# Results for nitrogen vacancies in crystals that contain nitrogen: defect formation energy and outward shift of the neighbours

The table lists the defect formation energy and outward shift of the neighbours of 11 nitrogen vacancies in crystals that contain nitrogen, calculated with MACE-MPA-0+D3(BJ) in MACE.

| crystal | crystal structure | defect | defect formation energy (eV) | mean outward shift of neighbours (Å) |
|---|---|---|---|---|
| ZnAl6SiN8 | Pm | N vacancy (site 6 of 6), cell of 31 atoms | 5.70 | -0.085 |
| AlN | wurtzite | N vacancy, cell of 35 atoms | 5.65 | -0.079 |
| Si2GeN4 | P2_1/m | N vacancy (site 4 of 4), cell of 27 atoms | 4.89 | -0.086 |
| Si5GeN8 | I-4 | N vacancy (next to 3 Si), cell of 27 atoms | 4.67 | -0.056 |
| Sc5InN6 | C2/m | N vacancy (next to 6 Sc), cell of 23 atoms | 4.33 | 0.072 |
| Al2GaN3 | P3m1 | N vacancy (site 1 of 6), cell of 47 atoms | 3.97 | -0.090 |
| YN | P6_3/mmc | N vacancy, cell of 47 atoms | 3.49 | 0.121 |
| Sc3In2N5 | C2/m | N vacancy (next to 3 In and 3 Sc), cell of 29 atoms | 2.32 | 0.015 |
| Sc3InN4 | I4/mmm | N vacancy (next to 2 In and 4 Sc), cell of 31 atoms | 2.29 | 0.037 |
| Ge3N4 | P31c | N vacancy (site 3 of 4), cell of 27 atoms | 2.15 | -0.129 |
| ScAl2In3N6 | P3m1 | N vacancy (site 6 of 6), cell of 35 atoms | 0.70 | -0.168 |

The defect formation energy was highest for the N vacancy in ZnAl6SiN8 (5.70 eV) and lowest for the N vacancy in ScAl2In3N6 (0.70 eV). A comparison of the outward shift of the neighbours with the defect formation energy revealed no systematic connection for these crystals. A mean defect formation energy of 5.09 eV was found for the 3 crystals that contain silicon, against 3.11 eV for the others.

The defects carried no charge, and the pure elements served as the reference for exchanged atoms in their energies.